Values of surface energy and mean nearest-neighbour distance are given for 7 films with (010) faces that contain molybdenum. All were calculated with SevenNet-0 in SevenNet 0.13.0.

| crystal | crystal structure | film | surface energy (J/m²) | mean nearest-neighbour distance (Å) |
|---|---|---|---|---|
| WMoSi3Ge(010) | Amm2 | 9.2 Å | 1.0 | 2.549 |
| NbMo2(010) | Fmmm | 9.0 Å | 2.3 | 2.725 |
| TiMoSi2(010) | P2_1/m | 6.0 Å | 1.6 | 2.494 |
| W2MoSi5Ge(010) | Cm | 4.5 Å | 1.2 | 2.514 |
| MoGeO4(010) | Cmmm | 6.7 Å | 0.6 | 1.889 |
| NbMo(010) | Cmmm | 11.5 Å | 2.4 | 2.750 |
| WMo3(010) | Cmmm | 11.1 Å | 2.7 | 2.657 |

Across the table, the mean nearest-neighbour distance ranges from 1.889 Å for MoGeO4(010) to 2.750 Å for NbMo(010). The table shows a tendency for the surface energy to be higher in crystals whose mean nearest-neighbour distance is larger. An exception is WMoSi3Ge(010): its mean nearest-neighbour distance is larger than that of TiMoSi2(010) (2.549 Å against 2.494 Å), but its surface energy is lower (1.0 J/m² against 1.6 J/m²).